### Crystals of space group P-3m1: elastic constant C12, elastic constant C11 and elastic constant C13

Below are elastic constant C12, elastic constant C11 and elastic constant C13 for 18 crystals of space group P-3m1. These are calculated values, obtained with MACE-MPA-0+D3(BJ) in MACE 0.3.16.

| crystal | C12 (GPa) | C11 (GPa) | C13 (GPa) |
|---|---|---|---|
| Zr2Hf3Se10 | 13.8 | 111.7 | 5.35 |
| RbNaSeO4 | 24.1 | 52.1 | 8.83 |
| SiSn4Se10 | 32.8 | 94.8 | 9.21 |
| ZrHf4Ti3S16 | 32.6 | 152.8 | 10.40 |
| Zr2SeS3 | 27.2 | 138.6 | 11.80 |
| ZrTi2S6 | 33.4 | 154.4 | 13.99 |
| Ga2TeSe | 21.2 | 71.1 | 14.80 |
| MgH2O2 | 54.3 | 178.4 | 18.35 |
| PtSnS4 | 57.1 | 154.3 | 22.45 |
| CaMg2Bi2 | 27.4 | 69.1 | 24.54 |
| BaHfAs2O8 | 70.5 | 144.1 | 29.50 |
| CaMg2As2 | 43.5 | 111.2 | 30.80 |
| BaHfSb2O8 | 81.3 | 116.9 | 31.12 |
| ZnAl2SnO6 | 125.8 | 282.9 | 77.26 |
| Ba2SrTi3O9 | 107.1 | 336.7 | 98.79 |
| LaSc2N3 | 90.6 | 299.2 | 101.79 |
| Sr3ZrTi2O9 | 104.1 | 304.3 | 108.44 |
| LaAl2BiO6 | 149.5 | 151.8 | 144.38 |

Crystals with a higher elastic constant C12 mostly have a higher elastic constant C11 as well. BaHfSb2O8 and ZrTi2S6 go against this tendency. BaHfSb2O8 has the higher elastic constant C12 of the two (81.3 GPa against 33.4 GPa). Yet its elastic constant C11 is lower: 116.9 GPa against 154.4 GPa.

Another case is CaMg2Bi2 compared with Zr2Hf3Se10. CaMg2Bi2 has the higher elastic constant C12 of the two, 27.4 GPa, while Zr2Hf3Se10 has 13.8 GPa. However, the elastic constant C11 of CaMg2Bi2 is 69.1 GPa, which is lower than the value for Zr2Hf3Se10, 111.7 GPa. Mean elastic constant C11: 237.1 GPa for the 4 crystals that contain titanium, 141.2 GPa for the rest. For Ba2SrTi3O9 the elastic constant C11 is 336.7 GPa, the highest value here. For RbNaSeO4 it is 52.1 GPa, the lowest value. These calculations do not tell us whether each crystal can be made. Some of them exist only on paper.